### A comparison of hydrogen-doped crystals by gap between filled and empty levels, maximum atomic spin moment and substitution energy

My calculations with PBE in VASP gave the gap between filled and empty levels, maximum atomic spin moment and substitution energy of the 8 hydrogen-doped crystals shown in the table.

| crystal | crystal structure | defect | gap between filled and empty levels (eV) | max. spin moment of an atom (μB) | substitution energy (eV) |
|---|---|---|---|---|---|
| MnO2 | P4_2nm | H-doped, cell of 36 atoms | 0.00 | 3.0 | 2.6 |
| CrF3 | R-3c | H-doped, cell of 32 atoms | 0.70 | 2.8 | 4.1 |
| ZnCr2O4 | I4_1/amd | H-doped, cell of 28 atoms | 0.31 | 3.0 | 4.6 |
| Hf2TiSnO8 | P2 | H-doped, cell of 48 atoms | 0.00 | 0.3 | 4.6 |
| YTaO4 | P2_1 | H-doped, cell of 24 atoms | 0.00 | 0.4 | 5.1 |
| YNbO4 | P2/c | H-doped, cell of 24 atoms | 0.23 | 0.4 | 5.1 |
| HfO2 | P2_1/c | H-doped, cell of 24 atoms | 0.03 | 0.3 | 6.0 |
| Al2O3 | R-3c | H-doped, cell of 40 atoms | 0.73 | 0.1 | 8.0 |

There is a rough trend in the table. The crystals with a larger maximum atomic spin moment usually have a lower substitution energy. I noticed at least one case that does not fit. With 0.4 μB, the maximum atomic spin moment of H-doped YTaO4 is larger than the 0.3 μB of H-doped Hf2TiSnO8, but the substitution energy of H-doped YTaO4 is higher, at 5.1 eV against 4.6 eV.